Formation energy, mean nearest-neighbour distance, band gap and lattice parameter c of crystals of space group I-4 that contain oxygen

This table lists the formation energy, mean nearest-neighbour distance, band gap and lattice parameter c of 10 crystals of space group I-4 that contain oxygen. The values were calculated with PBEsol in CP2K 2026.2.

| crystal | formation energy (eV/atom) | mean nearest-neighbour distance (Å) | band gap (eV) | c (Å) |
|---|---|---|---|---|
| SrCaTiPtO6 | -2.43 | 2.06 | 0.9 | 7.89 |
| SrCaTaGaO6 | -2.90 | 2.08 | 4.3 | 7.91 |
| SrCaTiSnO6 | -2.71 | 2.08 | 2.9 | 8.04 |
| NaLaZrHfO6 | -3.30 | 2.15 | 3.8 | 8.27 |
| YScNb2O8 | -3.18 | 1.94 | 3.4 | 10.65 |
| YScV2O8 | -2.99 | 1.82 | 2.4 | 10.87 |
| YV2AlO8 | -2.69 | 1.80 | 2.1 | 10.90 |
| YV2GaO8 | -2.48 | 1.81 | 1.8 | 11.04 |
| YV2InO8 | -2.54 | 1.82 | 1.9 | 11.07 |
| LuV2BiO8 | -2.47 | 1.84 | 2.4 | 11.36 |

- Among these crystals, the lattice parameter c is largest for LuV2BiO8, with 11.36 Å. It is smallest for SrCaTiPtO6, with 7.89 Å.
- In most cases, a larger mean nearest-neighbour distance goes with a smaller lattice parameter c.
- One exception can be seen when NaLaZrHfO6 is compared with SrCaTiPtO6. NaLaZrHfO6 has the larger mean nearest-neighbour distance, 2.15 Å against 2.06 Å. But its lattice parameter c is larger, 8.27 Å against 7.89 Å.
- In the series YV2AlO8 10.90 Å, YV2GaO8 11.04 Å, YV2InO8 11.07 Å, one element is replaced by the next one down its group. Each step increases the lattice parameter c.